**Results for crystals of space group P4/mmm: elastic constant C12 and longitudinal speed of sound**

For 6 crystals of space group P4/mmm, the elastic constant C12 and longitudinal speed of sound were calculated with EAM, using LAMMPS, and are collected in the following table.

\begin{tabular}{lrr}
\hline
crystal & C12 (GPa) & longitudinal speed of sound (km/s) \\
\hline
Fe2CoNi4Pd & 70.55 & 5.01 \\
AuPd & 130.67 & 3.78 \\
FeCo2Ni & 144.94 & 5.25 \\
Fe5Co4Ni & 160.08 & 5.56 \\
FeAgPd6 & 165.89 & 4.65 \\
FeAuPt2 & 208.68 & 4.23 \\
\hline
\end{tabular}

No clear tendency is found when the elastic constant C12 is compared with the longitudinal speed of sound in this set. For the 3 crystals that contain nickel, the mean longitudinal speed of sound is 5.27 km/s. For the remaining ones, it is 4.22 km/s. The longitudinal speed of sound is highest for Fe5Co4Ni (5.56 km/s) and lowest for AuPd (3.78 km/s).